Calculated formation energy, density and volume per atom for crystals of four elements

VASP calculations with PBE+D3(BJ) gave the formation energy, density and volume per atom of the 12 crystals of four elements set out in the table. Mean atomic masses are worked out from the formulae alone and are not part of the computed results. A caution: some of these crystals exist only on paper, and calculations like these cannot show whether they can be made.

```
crystal	structure	formation energy (eV/atom)	density (g/cm³)	mean atomic mass (u)	volume per atom (Å³)
Bi2Sb2Te5Se	R3m	-0.21	7.2	137.8	31.58
ZnHgSbI	P3m1	-0.17	6.4	128.7	33.35
ReSnSe3S	P3m1	-0.09	7.4	95.6	21.56
NbBiSe2S2	P3m1	-0.44	6.5	87.3	22.19
ZrWTeS3	P-6m2	-0.91	6.7	83.1	20.46
CdBiClO2	P2_1/m	-1.27	6.8	77.8	19.11
TaMo3Te2S6	P-6m2	-0.82	6.6	76.4	19.15
TaMoSeS3	P-3m1	-0.96	6.7	75.3	18.65
W2Mo2SeS7	Cm	-0.93	6.8	71.9	17.66
Al3In3Se4S2	Cm	-0.60	4.4	67.1	25.62
VW2MoS8	P-6m2	-0.97	6.2	64.3	17.13
Ag4TeSO8	F222	-0.69	5.9	51.4	14.52
```

The volume per atom is largest for ZnHgSbI (33.35 Å³) and smallest for Ag4TeSO8 (14.52 Å³). On the whole, crystals with a higher mean atomic mass also have a larger volume per atom. The tendency is not without exceptions. It does not hold for CdBiClO2 against Al3In3Se4S2: mean atomic mass 77.8 u against 67.1 u, but volume per atom 19.11 Å³ against 25.62 Å³, so the volume per atom of CdBiClO2 is smaller. Splitting the table, the 9 crystals that contain sulfur average 19.66 Å³ in volume per atom, and the rest average 28.01 Å³.